# Band gap and mean nearest-neighbour distance of sheets that contain palladium

The table covers 7 sheets that contain palladium. Its columns give the band gap and mean nearest-neighbour distance, as calculated with rVV10 in the unnamed plane-wave code.

| crystal | form | band gap (eV) | mean nearest-neighbour distance (Å) |
|---|---|---|---|
| V2Pd3S8 | single layer | 1.712 | 2.2007 |
| PdN2O6 | 2 layers | 1.443 | 1.3493 |
| PdS2 | 2 layers | 0.642 | 2.2027 |
| PdPtTe4O10 | 2 layers | 0.469 | 1.9468 |
| TaNbPdSe6 | single layer | 0.000 | 2.5694 |
| Nb2PdSe2S4 | single layer | 0.000 | 2.4640 |
| CoPd5I2 | 2 layers | 0.000 | 2.7529 |

Crystals with a larger mean nearest-neighbour distance mostly have a smaller band gap. Compare V2Pd3S8 and PdN2O6. The mean nearest-neighbour distance is 2.2007 Å for V2Pd3S8 and 1.3493 Å for PdN2O6. The band gap is 1.712 eV for V2Pd3S8 and 1.443 eV for PdN2O6. So V2Pd3S8 has the larger mean nearest-neighbour distance but the larger band gap. The mean nearest-neighbour distance is almost equal for V2Pd3S8 (2.2007 Å) and PdS2 (2.2027 Å). The band gap is not: 1.712 eV against 0.642 eV.